For 6 crystals that contain aluminium, the volume per atom and density were computed with PBE in the unnamed code, and the results appear in the table.

| crystal | structure | volume per atom (Å³) | density (g/cm³) |
|---|---|---|---|
| TiAl4 | R-3m | 16.73 | 3.092 |
| AlGa3As2P2 | R3m | 22.23 | 4.182 |
| AlGaCo2 | P4/mmm | 11.77 | 7.566 |
| GaAlP2 | F-43m | 20.89 | 3.154 |
| Al5NiCu4 | C2/m | 13.85 | 5.369 |
| Al6CoRh5 | Cmmm | 13.23 | 7.689 |

At one end of the range was AlGa3As2P2, with a volume per atom of 22.23 Å³. At the other was AlGaCo2, with 11.77 Å³. Crystals with a higher density mostly had a smaller volume per atom. One exception was AlGa3As2P2 compared with TiAl4. Its density was higher, at 4.182 g/cm³ versus 3.092 g/cm³, but its volume per atom, at 22.23 Å³, was larger than the 16.73 Å³ of TiAl4. Although AlGa3As2P2 had the larger volume per atom, it was still the denser of the two. Its atoms were heavier on average, at 55.99 u compared with 31.16 u for TiAl4, and density is simply mean atomic mass over volume per atom. Averaged over the 3 crystals that contain gallium, the volume per atom came to 18.30 Å³. For the others it was 14.60 Å³.